## The bulk modulus, volume per atom, shear modulus and density of crystals that contain phosphorus

This table covers 18 crystals that contain phosphorus. Its columns show the bulk modulus, volume per atom, shear modulus and density. Each value is the result of a calculation with MACE-MPA-0, done in MACE.

\begin{tabular}{lrrrrr}
\hline
crystal & structure & bulk modulus (GPa) & volume per atom (Å³) & shear modulus (GPa) & density (g/cm³) \\
\hline
Ga4Sb3P & P-43m & 53 & 27.27 & 28.03 & 5.14 \\
Y4PClO4 & P2/m & 94 & 17.11 & 52.37 & 4.72 \\
GaAlP2 & P-4m2 & 88 & 20.82 & 42.91 & 3.16 \\
Al2GaInAs3P & Amm2 & 69 & 24.23 & 29.88 & 4.23 \\
AlIn2SbP2 & Imm2 & 62 & 27.34 & 26.94 & 4.46 \\
Nb2AsP & Pmm2 & 192 & 16.52 & 97.79 & 7.33 \\
Zn3SiGe2P6 & C2 & 76 & 20.28 & 35.30 & 3.79 \\
Al2AsP & P-4m2 & 92 & 21.94 & 40.89 & 3.02 \\
Y2Mg3P4 & P-43m & 60 & 26.41 & 15.14 & 2.62 \\
Al3GaSbAs2P & Cm & 71 & 24.04 & 32.19 & 3.91 \\
Mg4Cu4AsP3 & P-43m & 78 & 16.72 & 29.35 & 4.30 \\
In2AsP & P4/nmm & 71 & 22.25 & 30.08 & 6.26 \\
TaNbAsP & Imm2 & 201 & 16.51 & 112.62 & 9.55 \\
Al5Sb2P3 & R3m & 75 & 23.90 & 31.97 & 3.27 \\
Al2InBSb2AsP & Pmm2 & 63 & 24.18 & 25.17 & 4.54 \\
La2P & I4/mmm & 64 & 26.80 & 34.84 & 6.38 \\
AlGaInP3 & Pm & 83 & 22.71 & 39.96 & 3.71 \\
TaNbAsP & Pmm2 & 203 & 16.52 & 111.41 & 9.54 \\
\hline
\end{tabular}

At the top for volume per atom stands AlIn2SbP2, with 27.34 Å³. At the bottom stands TaNbAsP (Imm2), with 16.51 Å³. As a rule, the bulk modulus goes down as the volume per atom goes up. It is a tendency, not a law. The tendency does not hold for Al2AsP and Mg4Cu4AsP3. With 21.94 Å³ against 16.72 Å³, Al2AsP has the larger volume per atom, but with 92 GPa against 78 GPa, its bulk modulus is higher. Group the crystals by whether they contain niobium. The 3 that do have a mean volume per atom of 16.52 Å³. The others have 23.07 Å³.